Table of net spin moment per atom and band gap on the k-point mesh for crystals that contain fluorine

The table below lists the net spin moment per atom and band gap on the k-point mesh of 10 crystals that contain fluorine, calculated with r2SCAN in VASP. The crystal structures were relaxed beforehand with PBE+U, a different method from the one used for these calculations. Gaps under 0.1 eV are given as zero.

```
crystal	structure	net moment per atom (μB)	gap on the k-point mesh (eV)
V2Cr2O3F9	C2	0.44	0.5
CsRbMn2F10	Pmc2_1	0.43	2.5
Ni3PdF8	R-3	0.33	1.9
CrAgPbF6	P-31c	0.33	2.6
CrAgOF3	P2_1	0.33	0.1
MnAg5F8	P-1	0.29	1.0
Fe6OF11	Amm2	0.02	0.0
LiV2PbF9	C2/c	0.00	1.1
CsRbFe2F8	P4/nmm	0.00	2.3
MgCoAgF6	P-31c	0.00	0.3
```

In this table, the net spin moment per atom and the band gap on the k-point mesh show no clear relation. The 3 crystals that contain chromium have a mean net spin moment per atom of 0.37 μB, the others one of 0.15 μB.